Crystals with the fcc structure and their lattice parameter a, shear modulus and elastic constant C12

Calculations with PBE in CP2K 2026.2 provide the lattice parameter a, shear modulus and elastic constant C12 of 7 crystals with the fcc structure, which are given in the table below.

\begin{tabular}{lrrr}
\hline
crystal & a (Å) & shear modulus (GPa) & C12 (GPa) \\
\hline
Sn & 4.871 & 5.14 & 44.0 \\
Li & 4.364 & 5.78 & 12.5 \\
Sc & 4.623 & 21.62 & 43.5 \\
Lu & 4.881 & 25.38 & 30.1 \\
Zr & 4.528 & 33.09 & 77.9 \\
Hf & 4.488 & 47.88 & 81.3 \\
Tc & 3.885 & 137.25 & 235.5 \\
\hline
\end{tabular}

The highest shear modulus is found for Tc and the lowest for Sn. As the shear modulus increases, the elastic constant C12 mostly increases too. Lu and Sn form an exception: with shear modulus values of 25.38 GPa and 5.14 GPa, the elastic constant C12 of Lu (30.1 GPa) is lower than that of Sn (44.0 GPa).